# Volume per atom and density of selected crystals of space group R3m that contain phosphorus

The volume per atom and density of 7 crystals of space group R3m that contain phosphorus were determined by SevenNet-0 calculations in SevenNet 0.13.0 and are presented below. The mean atomic mass is fixed by the chemical formula and therefore does not depend on the calculations.

| crystal | volume per atom (Å³) | density (g/cm³) | mean atomic mass (u) |
|---|---|---|---|
| Ga2AsP | 22.193 | 4.59 | 61.3 |
| Ga2In2As3P | 25.812 | 5.02 | 78.1 |
| Ga5As3P2 | 22.505 | 4.69 | 63.5 |
| Ga2Sb2As3P | 27.946 | 4.74 | 79.8 |
| AlGa6As5P2 | 22.861 | 4.58 | 63.0 |
| In2AsP | 27.901 | 4.99 | 83.9 |
| Al2AsP | 22.113 | 3.00 | 40.0 |

The largest volume per atom in the table, 27.946 Å³, belongs to Ga2Sb2As3P, and the smallest, 22.113 Å³, to Al2AsP. The mean atomic mass generally follows the volume per atom, being higher in crystals whose volume per atom is larger. One departure from the trend concerns Ga2Sb2As3P and In2AsP: the volume per atom of Ga2Sb2As3P is larger (27.946 Å³ versus 27.901 Å³), yet its mean atomic mass (79.8 u) is lower than that of In2AsP (83.9 u). Ga2AsP and Al2AsP are almost identical in volume per atom, with 22.193 Å³ and 22.113 Å³, but differ markedly in mean atomic mass: 61.3 u against 40.0 u.